For 10 films that contain hafnium, work function and density of states near the Fermi level were calculated with AM05 in SIESTA and are tabulated below. Structures were relaxed beforehand with PBEsol.

| crystal | crystal structure | film | work function (eV) | DOS within 0.2 eV of the Fermi level (states/eV per atom) |
|---|---|---|---|---|
| Zr3Hf2Ta5N5(100) | – | 8 Å, Hf at the surface | 3.5 | 0.8 |
| HfTa4C5(100) | C2/m | 18.2 Å | 4.2 | 0.3 |
| HfAlPd(110) | half-Heusler | 10.9 Å | 3.6 | 1.1 |
| HfTiN(100) | Pmn2_1 | 6.2 Å | 2.6 | 0.9 |
| HfTaCrN3(010) | Imm2 | 8.7 Å | 2.8 | 0.3 |
| HfTi2N3(110) | I4/mmm | 4.3 Å | 2.0 | 0.4 |
| HfTiGe2(010) | Amm2 | 5.7 Å | 3.8 | 0.9 |
| HfTi2Nb3C6(100) | C2/m | 13.3 Å | 3.7 | 0.4 |
| HfTiSi4(110) | F222 | 4.2 Å | 3.3 | 0.4 |
| Hf3C2N(010) | Immm | 6.8 Å | 3.0 | 0.2 |

Work function and density of states near the Fermi level show no clear relation in this table. Crystals that contain nitrogen (5 in total) average 2.8 eV in work function, the others 3.7 eV.